## Outward shift of the neighbours, maximum shift of a host atom and defect formation energy of point defects in crystals that contain arsenic

I run SevenNet-l3i5 calculations in SevenNet for 8 point defects in crystals that contain arsenic, and the table shows the resulting outward shift of the neighbours, maximum shift of a host atom and defect formation energy.

| crystal | crystal structure | defect | mean outward shift of neighbours (Å) | max. shift of a host atom (Å) | defect formation energy (eV) |
|---|---|---|---|---|---|
| AlGa2As3 | I-4m2 | Al-on-Ga antisite, cell of 54 atoms | -0.01 | 0.009 | -0.315 |
| Al3Ga5As8 | P3m1 | As-on-Ga antisite (site 2 of 5), cell of 48 atoms | 0.05 | 0.057 | 1.090 |
| LaOs4As12 | Im-3 | Os vacancy, cell of 33 atoms | -0.06 | 0.059 | 2.064 |
| AlGa2As2P | Pm | As-on-P antisite (next to 3 Al and 1 Ga), cell of 24 atoms | 0.07 | 0.078 | 0.263 |
| ZnSnSbAs | R3m | As-on-Sn antisite, cell of 28 atoms | -0.11 | 0.127 | 0.459 |
| Al2AsP | P3m1 | As vacancy (site 2 of 2), cell of 31 atoms | -0.03 | 0.234 | 3.491 |
| Al3As2P | I-4m2 | P vacancy, cell of 29 atoms | -0.29 | 0.291 | 3.853 |
| In2AsP | P-4m2 | As vacancy, cell of 31 atoms | -0.50 | 0.525 | 2.090 |

I see a tendency for the maximum shift of a host atom to be larger in crystals whose defect formation energy is higher. Against this tendency, the As-on-Ga antisite in Al3Ga5As8 has a higher defect formation energy than the As-on-P antisite in AlGa2As2P (1.090 eV against 0.263 eV) and yet a smaller maximum shift of a host atom (0.057 Å against 0.078 Å). The Os vacancy in LaOs4As12 and the As-on-Sn antisite in ZnSnSbAs break the trend too: the Os vacancy in LaOs4As12 has the higher defect formation energy (2.064 eV against 0.459 eV), yet its maximum shift of a host atom of 0.059 Å is smaller than the 0.127 Å of the As-on-Sn antisite in ZnSnSbAs. Of the crystals in the table, 3 contain gallium. Their mean defect formation energy is 0.346 eV, against 2.391 eV for the others. Of all the crystals here, the P vacancy in Al3As2P comes out with the highest defect formation energy (3.853 eV), while the Al-on-Ga antisite in AlGa2As3 has the lowest (-0.315 eV). The Os vacancy in LaOs4As12 and the As vacancy in In2AsP have nearly the same defect formation energy, 2.064 eV and 2.090 eV, but their maximum shift of a host atom differs clearly: 0.059 Å against 0.525 Å. All defects here are neutral. Their energies assume that atoms are exchanged with the pure elements.